For 14 crystals that contain hafnium, the maximum zone-centre phonon frequency without LO shift, density and formation energy were calculated with MACE-MPA-0, using MACE, and are listed below.

| crystal | structure | max. phonon at Γ, no LO shift (cm⁻¹) | density (g/cm³) | formation energy (eV/atom) |
|---|---|---|---|---|
| HfO2 | Pca2_1 | 703.4 | 10.36 | -3.71 |
| Zr3HfO8 | P-4m2 | 660.1 | 6.89 | -3.54 |
| Hf2TiO6 | Immm | 655.4 | 8.88 | -3.40 |
| HfTi2SnO8 | P2 | 752.6 | 5.56 | -2.95 |
| Hf2SiGeO8 | Pmmm | 886.7 | 7.43 | -2.83 |
| Mg4HfGeO8 | P3m1 | 723.9 | 4.73 | -2.68 |
| ZrHfTiN3 | Imm2 | 520.4 | 8.83 | -1.75 |
| Zr2Hf2N3 | R3m | 532.1 | 10.14 | -1.52 |
| Hf2CoIr3Si4 | C222 | 509.1 | 12.20 | -0.83 |
| Hf3Co3Si2Ge | P-6 | 388.6 | 10.49 | -0.75 |
| HfP2S6 | Fdd2 | 592.6 | 2.80 | -0.70 |
| Hf2Ga3Au3 | Amm2 | 163.1 | 13.68 | -0.41 |
| HfTaSi2 | Pmmm | 363.0 | 10.40 | -0.31 |
| HfTiWC | R3m | 456.4 | 11.59 | -0.28 |

- In the table, the density of Hf2Ga3Au3 (13.68 g/cm³) is the highest, and that of HfP2S6 (2.80 g/cm³) the lowest.
- Across the table, the density mostly decreases as the maximum zone-centre phonon frequency without LO shift increases.
- The tendency does not hold for Hf2SiGeO8 compared with HfP2S6. Although the maximum zone-centre phonon frequency without LO shift of Hf2SiGeO8 is higher, at 886.7 cm⁻¹ against 592.6 cm⁻¹, its density of 7.43 g/cm³ is higher than the 2.80 g/cm³ of HfP2S6.